# Table: distance to the site's neighbours, gap between filled and empty levels and change in volume per atom for scandium-doped crystals

We calculate distance to the site's neighbours, gap between filled and empty levels and change in volume per atom for 12 scandium-doped crystals with PBE, using VASP 6.6.1, and list them below.

| crystal | crystal structure | defect | mean distance to neighbours (Å) | gap between filled and empty levels (eV) | change in volume (%) |
|---|---|---|---|---|---|
| Al3InN4 | Pm | Sc-doped, cell of 32 atoms | 2.07 | 2.60 | −0.671 |
| GaInN2 | P3m1 | Sc-doped, cell of 36 atoms | 2.08 | 0.55 | −0.580 |
| AlIn3N4 | R3m | Sc-doped, cell of 32 atoms | 2.09 | 0.24 | −0.623 |
| Ba2SrTi3O9 | Amm2 | Sc-doped, cell of 30 atoms | 2.11 | 0.00 | 1.264 |
| MgTi2MnO6 | R3 | Sc-doped, cell of 40 atoms | 2.12 | 0.00 | 0.049 |
| Ba2HfTiO6 | P4/mmm | Sc-doped, cell of 40 atoms | 2.13 | 0.00 | 1.816 |
| ZrSiC2 | P3m1 | Sc-doped, cell of 32 atoms | 2.17 | 0.00 | −0.497 |
| Al2GaN3 | Pmmm | Sc-doped, cell of 48 atoms | 2.17 | 1.65 | 1.567 |
| TiSiC2 | P3m1 | Sc-doped, cell of 36 atoms | 2.19 | 0.00 | 1.129 |
| Y4ZrHfO10 | Amm2 | Sc-doped, cell of 32 atoms | 2.19 | 4.39 | −1.584 |
| LuAl2BiO6 | R3 | Sc-doped, cell of 40 atoms | 2.21 | 3.35 | −1.427 |
| LaYO3 | P-3m1 | Sc-doped, cell of 30 atoms | 2.51 | 3.81 | −1.315 |

A larger change in volume per atom mostly comes with a smaller gap between filled and empty levels. Compare Sc-doped Al2GaN3 with Sc-doped ZrSiC2: the change in volume per atom of Sc-doped Al2GaN3 is larger at 1.567 % (against −0.497 %), but its gap between filled and empty levels of 1.65 eV is larger than the 0.00 eV of Sc-doped ZrSiC2. Splitting the table gives a mean gap between filled and empty levels of 0.00 eV for the 4 crystals that contain titanium and 2.07 eV for the rest.